# Crystals that contain gold: minimum optical phonon frequency, mean nearest-neighbour distance, maximum zone-centre phonon frequency without LO shift and elastic constant C44

In this section we compare 16 crystals that contain gold. With PET-OMAD-S in UPET, we calculate their minimum optical phonon frequency, mean nearest-neighbour distance, maximum zone-centre phonon frequency without LO shift and elastic constant C44, which the table lists.

```json
[
  {"crystal": "ScAlAu2", "structure": "Heusler", "min. optical phonon at Γ (cm⁻¹)": 67.7, "mean nearest-neighbour distance (Å)": 2.816, "max. phonon at Γ, no LO shift (cm⁻¹)": 235.0, "C44 (GPa)": 35.5},
  {"crystal": "Cu2AgAuSn2", "structure": "I4mm", "min. optical phonon at Γ (cm⁻¹)": 50.2, "mean nearest-neighbour distance (Å)": 2.677, "max. phonon at Γ, no LO shift (cm⁻¹)": 182.4, "C44 (GPa)": 10.6},
  {"crystal": "MgAg2Au", "structure": "Heusler", "min. optical phonon at Γ (cm⁻¹)": 110.3, "mean nearest-neighbour distance (Å)": 2.806, "max. phonon at Γ, no LO shift (cm⁻¹)": 223.1, "C44 (GPa)": 61.3},
  {"crystal": "AuRhPb4", "structure": "I422", "min. optical phonon at Γ (cm⁻¹)": 41.5, "mean nearest-neighbour distance (Å)": 2.947, "max. phonon at Γ, no LO shift (cm⁻¹)": 146.7, "C44 (GPa)": 14.8},
  {"crystal": "HfGaAu2", "structure": "Heusler", "min. optical phonon at Γ (cm⁻¹)": 86.0, "mean nearest-neighbour distance (Å)": 2.834, "max. phonon at Γ, no LO shift (cm⁻¹)": 119.9, "C44 (GPa)": 25.3},
  {"crystal": "HfAlAu", "structure": "half-Heusler", "min. optical phonon at Γ (cm⁻¹)": 162.2, "mean nearest-neighbour distance (Å)": 2.694, "max. phonon at Γ, no LO shift (cm⁻¹)": 262.1, "C44 (GPa)": 72.4},
  {"crystal": "Zr3Au", "structure": "Pm-3n", "min. optical phonon at Γ (cm⁻¹)": 89.4, "mean nearest-neighbour distance (Å)": 2.803, "max. phonon at Γ, no LO shift (cm⁻¹)": 225.2, "C44 (GPa)": 51.3},
  {"crystal": "InAuTe2", "structure": "R3m", "min. optical phonon at Γ (cm⁻¹)": 21.9, "mean nearest-neighbour distance (Å)": 2.750, "max. phonon at Γ, no LO shift (cm⁻¹)": 177.0, "C44 (GPa)": 9.2},
  {"crystal": "Li2AuGe", "structure": "F-43m", "min. optical phonon at Γ (cm⁻¹)": 126.1, "mean nearest-neighbour distance (Å)": 2.659, "max. phonon at Γ, no LO shift (cm⁻¹)": 385.0, "C44 (GPa)": 64.4},
  {"crystal": "LuAuSn", "structure": "half-Heusler", "min. optical phonon at Γ (cm⁻¹)": 126.5, "mean nearest-neighbour distance (Å)": 2.845, "max. phonon at Γ, no LO shift (cm⁻¹)": 139.3, "C44 (GPa)": 39.9},
  {"crystal": "AgAu", "structure": "P4/mmm", "min. optical phonon at Γ (cm⁻¹)": 99.0, "mean nearest-neighbour distance (Å)": 2.851, "max. phonon at Γ, no LO shift (cm⁻¹)": 158.2, "C44 (GPa)": 44.5},
  {"crystal": "TiInAu2", "structure": "Heusler", "min. optical phonon at Γ (cm⁻¹)": 82.6, "mean nearest-neighbour distance (Å)": 2.839, "max. phonon at Γ, no LO shift (cm⁻¹)": 150.0, "C44 (GPa)": 55.7},
  {"crystal": "SrAuO2", "structure": "P4/mmm", "min. optical phonon at Γ (cm⁻¹)": 15.4, "mean nearest-neighbour distance (Å)": 2.245, "max. phonon at Γ, no LO shift (cm⁻¹)": 535.0, "C44 (GPa)": 27.1},
  {"crystal": "LuAu2", "structure": "I4/mmm", "min. optical phonon at Γ (cm⁻¹)": 81.6, "mean nearest-neighbour distance (Å)": 2.943, "max. phonon at Γ, no LO shift (cm⁻¹)": 122.9, "C44 (GPa)": 41.6},
  {"crystal": "InCuAu2Bi", "structure": "P3m1", "min. optical phonon at Γ (cm⁻¹)": 47.8, "mean nearest-neighbour distance (Å)": 2.738, "max. phonon at Γ, no LO shift (cm⁻¹)": 156.4, "C44 (GPa)": 11.0},
  {"crystal": "BaAuSb", "structure": "P6_3/mmc", "min. optical phonon at Γ (cm⁻¹)": 44.1, "mean nearest-neighbour distance (Å)": 3.022, "max. phonon at Γ, no LO shift (cm⁻¹)": 139.7, "C44 (GPa)": 23.4}
]
```

Crystals with a larger mean nearest-neighbour distance tend to have a lower maximum zone-centre phonon frequency without LO shift. The trend breaks for ScAlAu2 and InCuAu2Bi. Although the mean nearest-neighbour distance of ScAlAu2 is larger (2.816 Å, compared with 2.738 Å for InCuAu2Bi), the maximum zone-centre phonon frequency without LO shift of ScAlAu2 is higher (235.0 cm⁻¹, compared with 156.4 cm⁻¹). AuRhPb4 and HfGaAu2 also break the trend. The mean nearest-neighbour distance of AuRhPb4 is larger (2.947 Å versus 2.834 Å), yet AuRhPb4 has a higher maximum zone-centre phonon frequency without LO shift, 146.7 cm⁻¹ against 119.9 cm⁻¹. With a mean nearest-neighbour distance of 2.677 Å for Cu2AgAuSn2 and 2.659 Å for Li2AuGe, the two crystals are almost equal in this respect, yet the maximum zone-centre phonon frequency without LO shift is 182.4 cm⁻¹ for Cu2AgAuSn2 and 385.0 cm⁻¹ for Li2AuGe.